# Calculated change in volume per atom and distance to the site's neighbours for point defects in crystals that contain carbon

Below are the change in volume per atom and distance to the site's neighbours of 15 point defects in crystals that contain carbon, all calculated with PBEsol using GPAW.

| crystal | crystal structure | defect | change in volume (%) | mean distance to neighbours (Å) |
|---|---|---|---|---|
| SiGe5Sn3C9 | P31m | Sb-doped, cell of 36 atoms | -0.146 | 2.1086 |
| Si5Ge2C3 | Cm | 16.7% B | 1.999 | 1.9945 |
| Si3Ge2C | I-4m2 | B-doped, cell of 30 atoms | 1.029 | 2.1299 |
| Sr2Sc2As2C | P-6m2 | Ba-doped, cell of 28 atoms | 0.903 | 3.0515 |
| ScTaC2 | R-3m | Pb-doped, cell of 28 atoms | 2.762 | 2.3687 |
| Zr2Ta3C5 | C2/m | 16.7% Pb | 3.936 | 2.3906 |
| Si5SnC6 | R3 | 20% In | 8.216 | 2.1555 |
| GeC | rock salt | N-doped, cell of 32 atoms | -0.294 | 2.1785 |
| NaC | I4_1/acd | 12.5% Sr | 3.120 | 2.7013 |
| Si3C | P-4m2 | 3.33% P, +1.2% biaxial strain in the (001) plane | -0.618 | 2.2599 |
| ZrC | rock salt | P-doped, cell of 32 atoms | 2.518 | 2.4623 |
| GeB12C2 | Cm | Si-doped, cell of 30 atoms | 3.004 | 2.1193 |
| ZrHf2C3 | P2/m | 8.33% B | 0.824 | 2.3566 |
| HfC | I4/mmm | S-doped, +0.5% biaxial strain in the (001) plane, cell of 32 atoms | 1.050 | 2.4422 |
| Ti2GeC | P6_3/mmc | 12.5% Si | 3.305 | 2.3010 |

There is no clear trend linking the change in volume per atom to the distance to the site's neighbours in these results. Of the crystals in the table, Ba-doped Sr2Sc2As2C has the largest distance to the site's neighbours, at 3.0515 Å, and Si5Ge2C3 with 16.7% B has the smallest distance to the site's neighbours, at 1.9945 Å.